**Lead-doped crystals and their computed distance to the site's neighbours and substitution energy**

Here we have 8 lead-doped crystals. Their distance to the site's neighbours and substitution energy were computed with PBE+D3(BJ), using Quantum ESPRESSO 7.5.

```
crystal      crystal structure                                                                defect  mean distance to neighbours (Å)  substitution energy (eV)
BiSbTe2Se                  R3m                                            Pb-doped, cell of 35 atoms                             3.10                    -0.053
GaInSe2                  P-6m2                                            Pb-doped, cell of 32 atoms                             2.83                     1.416
SbI4                      Imma                                            Pb-doped, cell of 30 atoms                             3.21                    -0.459
Al2GaB3P3N3              P-62m                                            Pb-doped, cell of 36 atoms                             2.10                     4.169
AlBPN                    P-6m2                                            Pb-doped, cell of 36 atoms                             2.07                     4.305
Sb4SeS5                     Cm                                            Pb-doped, cell of 30 atoms                             2.93                    -0.166
InTe                  P6_3/mmc  Pb-doped, −1.2% biaxial strain in the (0001) plane, cell of 32 atoms                             2.99                     0.887
AuBr                  P4_2/ncm   Pb-doped, −1.6% biaxial strain in the (001) plane, cell of 32 atoms                             2.96                    -0.219
```

The substitution energy and the distance to the site's neighbours tend to move in opposite directions: where the substitution energy is higher, the distance to the site's neighbours is mostly smaller. The tendency does not hold for Pb-doped BiSbTe2Se and Pb-doped AuBr. The substitution energy is -0.053 eV for Pb-doped BiSbTe2Se and -0.219 eV for Pb-doped AuBr, while the distance to the site's neighbours is 3.10 Å and 2.96 Å respectively, so the distance to the site's neighbours of Pb-doped BiSbTe2Se is larger. Among the crystals that contain antimony, 3 in number, the mean substitution energy is -0.226 eV. For the other crystals it is 2.112 eV.